Using tblite with GFN1-xTB, we computed the maximum gap near the Fermi level and outward shift of the neighbours of 16 point defects in crystals that contain germanium. The table gives the values.

| crystal | crystal structure | defect | max. gap near the Fermi level (eV) | mean outward shift of neighbours (Å) |
|---|---|---|---|---|
| Si3Ge7 | R3m | Ge-on-Si antisite (site 2 of 3), cell of 30 atoms | 0.22 | 0.025 |
| GeSiC2 | P3m1 | Si-on-Ge antisite (site 1 of 2), −1% biaxial strain in the (0001) plane, cell of 32 atoms | 2.23 | -0.063 |
| Si5Ge3 | C2/c | Ge-on-Si antisite (site 3 of 3), cell of 32 atoms | 0.31 | 0.041 |
| Si7Ge3 | Cm | Ge-on-Si antisite (site 4 of 7), cell of 30 atoms | 0.38 | 0.048 |
| SiGe2 | P3m1 | Si-on-Ge antisite (next to 3 Ge and 1 Si), +4.5% biaxial strain in the (0001) plane, cell of 24 atoms | 0.28 | -0.032 |
| Si2Ge | C2/m | Ge-on-Si antisite (site 4 of 4), cell of 24 atoms | 0.36 | 0.045 |
| Si3Ge2 | R3m | Si-on-Ge antisite (next to 4 Ge), cell of 40 atoms | 0.39 | -0.031 |
| GeC | – | C-on-Ge antisite, sheet, cell of 32 atoms | 1.71 | -0.402 |
| SiGe2C3 | Cm | Si-on-C antisite (site 3 of 3), cell of 36 atoms | 0.59 | 0.271 |
| GeC7 | P-43m | C vacancy (next to 3 C and 1 Ge), cell of 31 atoms | 2.38 | -0.079 |
| Si7Ge8Sn | Cm | Si vacancy (site 5 of 7), cell of 31 atoms | 0.26 | -0.124 |
| SiGe5 | Cm | Si-on-Ge antisite (site 3 of 5), +1.5% biaxial strain in the (11-20) plane, cell of 24 atoms | 0.25 | -0.027 |
| SiGe | zinc blende | Si-on-Ge antisite, cell of 54 atoms | 0.34 | -0.046 |
| Si3Ge4Sn | P-4m2 | Ge-on-Sn antisite, cell of 32 atoms | 0.33 | -0.143 |
| Si5GeN8 | Pm | Ge-on-Si antisite (site 2 of 5), cell of 28 atoms | 4.03 | 0.113 |
| Si4GeC5 | I-4m2 | Si-on-Ge antisite, cell of 50 atoms | 2.02 | -0.075 |

At the top of the range for maximum gap near the Fermi level was the Ge-on-Si antisite in Si5GeN8 with 4.03 eV. At the bottom was the Ge-on-Si antisite in Si3Ge7 with 0.22 eV. Across the table, the outward shift of the neighbours gave no clear indication of the maximum gap near the Fermi level.